This memo covers 6 point defects in crystals that contain hafnium. Their density of states near the Fermi level and substitution energy come from r2SCAN calculations run in VASP and are given in the table that follows.

| crystal | crystal structure | defect | DOS within 0.4 eV of the Fermi level (states/eV per atom) | substitution energy (eV) |
|---|---|---|---|---|
| Hf2Ta2NbC5 | C2/m | S-doped, cell of 30 atoms | 0.26 | 0.641 |
| HfAl2 | P6_3/mmc | Ta-doped, cell of 36 atoms | 0.31 | 0.713 |
| Hf5Te4 | I4/m | P-doped, cell of 27 atoms | 0.58 | −0.540 |
| ZrHfCN | P3m1 | Mo-doped, cell of 36 atoms | 0.29 | 2.255 |
| HfWGeC | R3m | B-doped, cell of 28 atoms | 0.33 | 0.098 |
| HfP | P6_3/mmc | Se-doped, cell of 32 atoms | 0.30 | 0.970 |

- Of the crystals listed, Mo-doped ZrHfCN has the highest substitution energy (2.255 eV) and P-doped Hf5Te4 has the lowest substitution energy (−0.540 eV).
- The table shows an inverse tendency between substitution energy and density of states near the Fermi level. A higher substitution energy mostly comes with a lower density of states near the Fermi level.
- Se-doped HfP and S-doped Hf2Ta2NbC5 go against this tendency. The substitution energy of Se-doped HfP (0.970 eV) is higher than that of S-doped Hf2Ta2NbC5 (0.641 eV), yet its density of states near the Fermi level (0.30 states/eV per atom) is higher than the density of states near the Fermi level of S-doped Hf2Ta2NbC5 (0.26 states/eV per atom).

The pure elements serve as the source and sink for exchanged atoms, and all defects are neutral.